## Density of states near the Fermi level and maximum atomic spin moment of point defects in crystals that contain iron

Below are 13 point defects in crystals that contain iron. For each one the table gives the density of states near the Fermi level and maximum atomic spin moment, as calculated with PBE in VASP 6.6.1.

```
crystal	crystal structure	defect	DOS within 0.4 eV of the Fermi level (states/eV per atom)	max. spin moment of an atom (μB)
Fe3Re	P6_3/mmc	25% Ti	1.22	0.6
Li4Fe3MoP4	Amm2	Li vacancy (next to 3 Fe, 4 Li, 1 Mo and 5 P), cell of 23 atoms	0.54	1.5
FeNiP	P-62m	Ni-on-P antisite (next to 6 Fe and 3 Ni), cell of 27 atoms	0.77	2.2
Fe2P	P-62m	Cl-doped, cell of 27 atoms	0.85	2.2
FeCoNi	P3m1	Fe vacancy, cell of 26 atoms	1.20	2.6
Fe3Ni2	C2/m	Fe vacancy (next to 8 Fe and 4 Ni), cell of 29 atoms	0.98	2.7
Fe2Co3	I4/mmm	Co vacancy (8-fold site), cell of 24 atoms	0.80	2.8
Fe2Ni3PdRu2	P4mm	8.33% Ag	1.26	2.9
La2FeRuSi2	P-4m2	Fe-on-La antisite, cell of 24 atoms	0.77	2.9
Fe8CN	Fm-3m	6.25% Ni	0.98	3.0
FeNiPt2	P4/mmm	12.5% Al	1.07	3.0
MnFe2Ni7Pt2	Pmm2	12.5% Cu	0.85	3.5
GeFe2O4	spinel	Ag-doped, cell of 28 atoms	0.55	3.8
```

No clear pattern connects maximum atomic spin moment with density of states near the Fermi level across the table. On average, the maximum atomic spin moment is 2.0 μB for the 3 crystals that contain phosphorus, and 2.8 μB for the others. Of all entries, Ag-doped GeFe2O4 has the largest maximum atomic spin moment at 3.8 μB, and Fe3Re with 25% Ti has the smallest maximum atomic spin moment at 0.6 μB.